Calculated volumes per atom of crystals of space group P4/mmm

The table that follows gathers 11 crystals of space group P4/mmm together with their volumes per atom. The values are not measured but calculated, with PBE as implemented in the unnamed plane-wave code. The column of mean atomic masses stands apart from the others: its values follow from the composition alone.

```
crystal    mean atomic mass (u)  volume per atom (Å³)
CdSb3O                       99                 26.39
Ta2C3                        80                 10.39
PdPt2Se3                    122                 30.62
SiB2                         17                  9.89
GaBiTe2Se                   123                 32.25
Cd3SeS2                      80                 23.85
Sb2P3H                       56                 26.40
CuSb                         93                 19.48
Ta2PtS4                      98                 31.18
MnH4                         12                  7.44
PtB                         103                 13.30
```

- There is a tendency, though not a strict one, for the volume per atom to increase with the mean atomic mass.
- I note an exception in PtB and Sb2P3H. Although PtB has a higher mean atomic mass (103 u) than Sb2P3H (56 u), its volume per atom of 13.30 Å³ is smaller than the 26.40 Å³ found for Sb2P3H.
- If I take only the 3 crystals that contain selenium, the mean volume per atom comes to 28.91 Å³. The remaining crystals give a mean of 18.06 Å³.

PBE usually gives volumes slightly larger than measured, and so densities slightly too low.